**On the heat capacity at 300 K and formation energy of crystals with the rock-salt structure**

Calculations with PBEsol in VASP 6.6.1 yield the heat capacity at 300 K and formation energy of 9 crystals with the rock-salt structure, which the table collects.

```
crystal,isobaric heat capacity at 300 K (J/(K·mol of atoms)),formation energy (eV/atom)
YSe,24.7,-1.8535
ScS,23.2,-1.9951
ScN,19.1,-2.0936
CaSe,24.2,-2.0441
HfN,20.0,-1.9802
AgCl,25.7,-0.4158
CsI,26.3,-1.6994
LaSb,24.7,-1.2537
InP,24.9,-0.0234
```

No crystal here exceeds InP in formation energy, and none falls below ScN. Crystals with a higher heat capacity at 300 K tend to have a higher formation energy as well, though not without exception. The tendency does not hold for CaSe and HfN. Although CaSe has a higher heat capacity at 300 K (24.2 J/(K·mol of atoms), compared with 20.0 J/(K·mol of atoms)), its formation energy is lower: -2.0441 eV/atom against -1.9802 eV/atom.